For 10 crystals that contain germanium, the following table gives the formation energy, density and density of states near the Fermi level. These values come from calculations with AM05, carried out in VASP 6.6.1.

```
crystal             formation energy (eV/atom)  density (g/cm³)  DOS within 0.2 eV of the Fermi level (states/eV per atom)
Mn3Ge (Cu3Au type)                       −0.07              8.5                                                       1.11
V6FeGe (Pm-3)                            −0.29              7.2                                                       0.92
VIrRuGe (P4mm)                           −0.27             12.8                                                       0.84
Ta3Co3Si2Ge (P-6)                        −0.61             11.8                                                       0.78
ThRu2Ge2 (I4/mmm)                        −0.70             10.8                                                       0.49
RhGe (zinc blende)                        0.08              7.2                                                       0.39
Ti2TaGe6 (C222)                          −0.48              8.4                                                       0.34
Ge2PbC (R3m)                              0.71              7.2                                                       0.12
Ge3C (P-4m2)                              0.55              5.6                                                       0.11
Mo3Si5Ge (Cm)                            −0.58              6.9                                                       0.09
```

- If we order the crystals by density of states near the Fermi level, we see that those with a higher density of states near the Fermi level mostly also have a higher density, though not in every case.
- Compare V6FeGe with ThRu2Ge2: V6FeGe has the higher density of states near the Fermi level, 0.92 states/eV per atom against 0.49 states/eV per atom, while its density of 7.2 g/cm³ is lower than the 10.8 g/cm³ of ThRu2Ge2.
- A further exception is Mn3Ge: its density of states near the Fermi level of 1.11 states/eV per atom is higher than the 0.84 states/eV per atom of VIrRuGe, yet its density, 8.5 g/cm³, is lower than that of VIrRuGe, 12.8 g/cm³.
- Of all the crystals in the table, VIrRuGe has the highest density, at 12.8 g/cm³, whereas Ge3C has the lowest density, at 5.6 g/cm³.